Scope: 9 crystals of three elements. Quantities: elastic constant C11, Poisson's ratio, longitudinal speed of sound and volume per atom. Method: PET-OMat-S, run in UPET 0.3.1.

| crystal | C11 (GPa) | Poisson's ratio | longitudinal speed of sound (km/s) | volume per atom (Å³) |
|---|---|---|---|---|
| ZrVC2 (P4/mmm) | 444.6 | 0.2193 | 8.6 | 11.12 |
| GaBP2 (R3m) | 190.6 | 0.2181 | 7.4 | 16.06 |
| ZrRu3C (Pm-3m) | 474.8 | 0.2315 | 6.9 | 13.69 |
| ScCo3P2 (P6/mmm) | 281.6 | 0.2906 | 6.9 | 12.49 |
| Ti2Nb4C3 (P-3m1) | 352.0 | 0.3457 | 6.3 | 13.97 |
| TiRu2Mo (P4/mmm) | 394.7 | 0.3052 | 6.2 | 14.72 |
| MgZn4S5 (R3m) | 109.2 | 0.3017 | 5.5 | 20.77 |
| NiCuTe2 (R-3m) | 110.3 | 0.3563 | 3.7 | 19.60 |
| Cu2PbS2 (I4/mmm) | 106.2 | 0.4290 | 3.4 | 18.13 |

The extremes of Poisson's ratio are 0.4290 for Cu2PbS2 and 0.2181 for GaBP2. Sorting by Poisson's ratio shows a tendency: a higher Poisson's ratio is usually paired with a lower longitudinal speed of sound. The tendency does not hold for Ti2Nb4C3 and MgZn4S5. Although Ti2Nb4C3 has the higher Poisson's ratio, 0.3457 against 0.3017, its longitudinal speed of sound of 6.3 km/s is higher than the 5.5 km/s of MgZn4S5.